Crystals of space group P-43m that contain tellurium compared by density and lattice parameter a

For 6 crystals of space group P-43m that contain tellurium, the table gives density and lattice parameter a. Everything in it was computed with SevenNet-l3i5+D3(BJ) in SevenNet. The mean atomic mass column comes straight from the formula, not from the calculations.

| crystal | mean atomic mass (u) | density (g/cm³) | a (Å) |
|---|---|---|---|
| ZnPb3Te4 | 150 | 5.94 | 6.9430 |
| CdHg3Te4 | 153 | 7.25 | 6.5462 |
| Cd3HgTe4 | 131 | 6.24 | 6.5334 |
| Zn3PbTe4 | 114 | 5.91 | 6.3545 |
| Mg3BeTe4 | 74 | 4.08 | 6.2260 |
| MgBe3Te4 | 70 | 4.80 | 5.7940 |

Of all the crystals listed, ZnPb3Te4 has the largest lattice parameter a and MgBe3Te4 the smallest lattice parameter a: 6.9430 Å and 5.7940 Å, respectively. As a rule, a higher mean atomic mass goes along with a larger lattice parameter a in this table, though it doesn't hold for every pair. A case that breaks the pattern is CdHg3Te4. Its mean atomic mass is higher than that of ZnPb3Te4 (153 u vs. 150 u), and still its lattice parameter a is smaller, 6.5462 Å against 6.9430 Å for ZnPb3Te4.